## Distance to the site's neighbours and change in volume per atom of point defects in crystals that contain copper

The following table reports the distance to the site's neighbours and change in volume per atom of 8 point defects in crystals that contain copper. All values were computed at the PBEsol level with VASP.

```
crystal,crystal structure,defect,mean distance to neighbours (Å),change in volume (%)
Al2CuPt,P4/mmm,25% Ir,2.69,-0.7
TiAlCu2,Heusler,12.5% V,2.56,-0.5
NaCu2,cubic Laves,"Pb-doped, cell of 24 atoms",2.99,0.2
Hf2CuAuSi4,P-4m2,"Mn-doped, cell of 32 atoms",2.59,0.3
GaCuSe2,I-42d,"Si-doped, cell of 32 atoms",2.44,0.4
TaCu3S4,P-43m,12.5% Cl,2.76,0.7
Al5CuMo2,P4/mmm,5% Hg,2.79,1.2
CuAgS,Pnma,25% P,2.32,2.4
```

Within this set, the change in volume per atom does not vary in any consistent way with the distance to the site's neighbours. The largest distance to the site's neighbours in the table is that of Pb-doped NaCu2, at 2.99 Å, whereas CuAgS with 25% P, at 2.32 Å, has the smallest.